Point defects in crystals that contain scandium: outward shift of the neighbours, maximum shift of a host atom and maximum gap near the Fermi level

For 7 point defects in crystals that contain scandium, outward shift of the neighbours, maximum shift of a host atom and maximum gap near the Fermi level were computed with VASP at the r2SCAN level and are collected below.

| crystal | crystal structure | defect | mean outward shift of neighbours (Å) | max. shift of a host atom (Å) | max. gap near the Fermi level (eV) |
|---|---|---|---|---|---|
| YScIn2N4 | Pmm2 | N vacancy (site 1 of 4), cell of 31 atoms | -0.01 | 0.099 | 0.90 |
| Y2Sc2InN5 | R3m | Y-on-Sc antisite (site 1 of 2), cell of 30 atoms | 0.07 | 0.077 | 1.00 |
| Sc4AlN5 | I4/m | N vacancy (next to 2 Al and 4 Sc), cell of 29 atoms | 0.08 | 0.152 | 0.48 |
| LuScNi2Sb2 | R3m | Lu vacancy, cell of 23 atoms | -0.02 | 0.065 | 0.32 |
| ScAlN2 | R3m | Al vacancy, cell of 27 atoms | 0.40 | 0.468 | 1.78 |
| ScAl2GaO6 | R3 | Al vacancy (site 1 of 2), cell of 39 atoms | 0.18 | 0.263 | 4.71 |
| YSc5N6 | P2/m | N vacancy (site 2 of 4), cell of 23 atoms | 0.07 | 0.086 | 0.49 |

The largest maximum gap near the Fermi level in the table belongs to the Al vacancy in ScAl2GaO6 (4.71 eV), the smallest to the Lu vacancy in LuScNi2Sb2 (0.32 eV). A larger maximum gap near the Fermi level mostly goes with a larger outward shift of the neighbours, though not in every case. For the N vacancy in YScIn2N4 and the N vacancy in Sc4AlN5, the trend is reversed: 0.90 eV against 0.48 eV in maximum gap near the Fermi level, but -0.01 Å against 0.08 Å in outward shift of the neighbours, so the outward shift of the neighbours of the N vacancy in YScIn2N4 is smaller.